Calculations with PBE in Quantum ESPRESSO give the refractive index and band gap of the 14 crystals that contain nitrogen shown in the table. The crystal structures were relaxed beforehand with PBEsol. Unlike the other quantities, the mean atomic mass is taken from the formula rather than calculated.

| crystal | long-wavelength refractive index | mean atomic mass (u) | band gap (eV) |
|---|---|---|---|
| KNO2 (Cm) | 1.4 | 21.28 | 2.471 |
| Si3N4 (P6_3/m) | 2.1 | 20.04 | 4.320 |
| BN (wurtzite) | 2.1 | 12.41 | 5.254 |
| AlBN2 (Pmc2_1) | 2.2 | 16.45 | 4.080 |
| Al3BN4 (P-43m) | 2.2 | 18.47 | 3.369 |
| Al2GaBN4 (Pm) | 2.2 | 23.82 | 3.721 |
| AlN (rock salt) | 2.2 | 20.49 | 4.657 |
| Si3N4 (Fd-3m) | 2.3 | 20.04 | 3.409 |
| Si2GeN4 (spinel) | 2.4 | 26.40 | 3.225 |
| ZrNF (half-Heusler) | 2.6 | 41.41 | 3.245 |
| YScInN3 (P3m1) | 3.0 | 48.45 | 1.188 |
| Sc2InN3 (P-3m1) | 3.1 | 41.13 | 1.042 |
| YScGaN3 (P3m1) | 3.1 | 40.93 | 0.807 |
| TiNF (half-Heusler) | 3.2 | 26.96 | 1.617 |

The refractive index ranges from 1.4 for KNO2 to 3.2 for TiNF. Refractive index and mean atomic mass tend to rise together, a higher refractive index mostly going with a higher mean atomic mass. AlBN2 departs from this: its refractive index is higher than that of KNO2 (2.2 against 1.4), yet its mean atomic mass is lower (16.45 u against 21.28 u). For the 3 crystals that contain scandium, the mean refractive index is 3.1, against 2.3 for the others. Calculated with PBE, band gaps usually fall below the measured values.